The table lists the electron affinity, band gap, surface energy and ionisation energy of 8 films with (100) faces, calculated with PBEsol in VASP 6.6.1.

| crystal | crystal structure | film | electron affinity (eV) | band gap (eV) | surface energy (J/m²) | ionisation energy (eV) |
|---|---|---|---|---|---|---|
| GeSnO4(100) | Pmn2_1 | 6.1 Å | 6.301 | 1.3 | 1.449 | 7.627 |
| Zn5Se2S3(100) | C2 | 17.3 Å | 4.408 | 1.3 | 0.891 | 5.728 |
| HfTiO4(100) | C2 | 7.3 Å | 4.596 | 3.1 | 1.043 | 7.715 |
| InAlN2(100) | Pna2_1 | 11.4 Å | 4.354 | 1.0 | 1.777 | 5.346 |
| CsAg3S2(100) | C2/m | 7.3 Å | 3.165 | 0.9 | 0.491 | 4.104 |
| Ga3Sb2P(100) | Imm2 | 4.2 Å | 3.847 | 1.2 | 0.498 | 5.030 |
| ZnCdF4(100) | Cmmm | 13.9 Å | 5.923 | 2.5 | 0.518 | 8.394 |
| Ga2AsN(100) | Pmn2_1 | 3.6 Å | 3.559 | 2.0 | 0.533 | 5.532 |

Band gap and ionisation energy broadly go together in this set, with a larger band gap usually matched by a higher ionisation energy. Ga2AsN(100) and GeSnO4(100) run against this tendency. The band gap of Ga2AsN(100) is larger (2.0 eV against 1.3 eV), yet its ionisation energy is lower (5.532 eV against 7.627 eV). In terms of band gap, HfTiO4(100) (3.1 eV) and CsAg3S2(100) (0.9 eV) mark the two ends of the range.